For 15 crystals that contain indium, the densities of states near the Fermi level were calculated with RPBE using GPAW, and the results are collected below. All calculations used structures relaxed beforehand with PBEsol. The mean atomic mass was obtained from the formula of each crystal, not calculated.

\begin{tabular}{lrrr}
\hline
crystal & structure & DOS within 0.2 eV of the Fermi level (states/eV per atom) & mean atomic mass (u) \\
\hline
GaInAs2 & R-3m & 0.54 & 84 \\
In2PN & P3m1 & 0.12 & 69 \\
In4Cu & C2/m & 0.44 & 105 \\
InPt4Sb & C2/m & 0.39 & 169 \\
InIO3 & P6\_3 & 0.30 & 58 \\
GaInTe2 & R-3m & 0.42 & 110 \\
InAgTeO & P3m1 & 0.44 & 92 \\
BaInPt & P-6m2 & 0.75 & 149 \\
In2Au2Te3O3 & C2 & 0.18 & 105 \\
InTlBi2 & P3m1 & 0.08 & 184 \\
ScInCo6N2 & P4/mmm & 0.57 & 54 \\
Ga2InAsN2 & P3m1 & 0.09 & 60 \\
InGeSbSe4 & I-4m2 & 0.21 & 89 \\
InCuAgPd & P3m1 & 0.35 & 98 \\
In3AsPN & P3m1 & 0.12 & 77 \\
\hline
\end{tabular}

BaInPt has the highest density of states near the Fermi level (0.75 states/eV per atom) and InTlBi2 the lowest density of states near the Fermi level (0.08 states/eV per atom). Within these crystals, the density of states near the Fermi level gives little guide to the mean atomic mass.